**A table of maximum shift of a host atom and defect formation energy for point defects in crystals that contain tungsten**

The table below lists 10 point defects in crystals that contain tungsten with their maximum shift of a host atom and defect formation energy, all of them calculated with SevenNet-0 in SevenNet 0.13.0.

```
crystal    crystal structure                                     defect  max. shift of a host atom (Å)  defect formation energy (eV)
Hf2AlW2C3              P-3m1               Al vacancy, cell of 47 atoms                           0.25                          1.91
W                        bcc           H interstitial, cell of 33 atoms                           0.11                          0.56
WN                   WC type                N vacancy, cell of 35 atoms                           0.11                          0.62
WS2                        –   W-on-S antisite, sheet, cell of 36 atoms                           0.21                          3.25
W6MoN7                    Cm  N vacancy (site 4 of 7), cell of 41 atoms                           0.12                          0.94
TiW                CsCl type                W vacancy, cell of 31 atoms                           0.13                          2.59
WB                  I4_1/amd           B interstitial, cell of 33 atoms                           0.88                          1.59
WMoB4                    R3m               Mo vacancy, cell of 23 atoms                           0.17                          3.24
W4Si5Ge3                  Pm  W vacancy (site 4 of 4), cell of 23 atoms                           0.20                          1.23
WMo                     Cmmm           H interstitial, cell of 33 atoms                           0.11                          0.13
```

If you run down the column, the W-on-S antisite in WS2 has the highest defect formation energy at 3.25 eV, and the H interstitial in WMo has the lowest at 0.13 eV. Looking across the table, a larger maximum shift of a host atom tends to come with a higher defect formation energy. An exception is the B interstitial in WB: its maximum shift of a host atom is larger than that of the Mo vacancy in WMoB4 (0.88 Å against 0.17 Å), yet its defect formation energy is lower (1.59 eV against 3.24 eV).

Here the defects carry no charge, and their energies assume atoms are exchanged with the pure elements.